**A table of density, volume per atom and formation energy for crystals of three elements**

For 11 crystals of three elements I computed the density, volume per atom and formation energy with r2SCAN in the unnamed code. The table gives the results. The mean atomic mass requires no calculation beyond the formula itself.

| crystal | density (g/cm³) | volume per atom (Å³) | formation energy (eV/atom) | mean atomic mass (u) |
|---|---|---|---|---|
| LiMgPt6 (P4/mmm) | 16.9 | 14.731 | -0.5355 | 150 |
| Nb5WMo4 (P4/mmm) | 10.3 | 16.708 | -0.1150 | 103 |
| TaV2N3 (R32) | 9.6 | 9.333 | -1.3290 | 54 |
| BiSbO4 (P-4m2) | 8.5 | 12.787 | -1.1162 | 66 |
| MgHgO2 (P3m1) | 7.4 | 14.385 | -1.4927 | 64 |
| Y4TaN5 (I4) | 7.4 | 13.686 | -1.7903 | 61 |
| ScInN2 (Imma) | 6.5 | 12.025 | -1.0171 | 47 |
| Ga3SbAs2 (I-4m2) | 5.4 | 24.705 | -0.3511 | 80 |
| Ti6Ga2B (P-62m) | 5.3 | 15.232 | -0.4966 | 49 |
| GaBP2 (P-4m2) | 3.8 | 15.665 | -0.2723 | 36 |
| K4ZnP2 (R-3m) | 2.0 | 34.154 | -0.5272 | 41 |

- Of all entries, Nb5WMo4 shows the highest formation energy, at -0.1150 eV/atom, while the lowest formation energy belongs to Y4TaN5, at -1.7903 eV/atom.
- Broadly, the volume per atom rises with the formation energy across the table, though not in every case.
- This does not hold for ScInN2 and MgHgO2. With -1.0171 eV/atom against -1.4927 eV/atom, ScInN2 has the higher formation energy, yet its volume per atom is smaller: 12.025 Å³ against 14.385 Å³.
- I find a further exception in K4ZnP2 and GaBP2. For K4ZnP2 I get a formation energy of -0.5272 eV/atom and a volume per atom of 34.154 Å³, whereas GaBP2, with the higher formation energy of -0.2723 eV/atom, has a volume per atom of 15.665 Å³, which is smaller.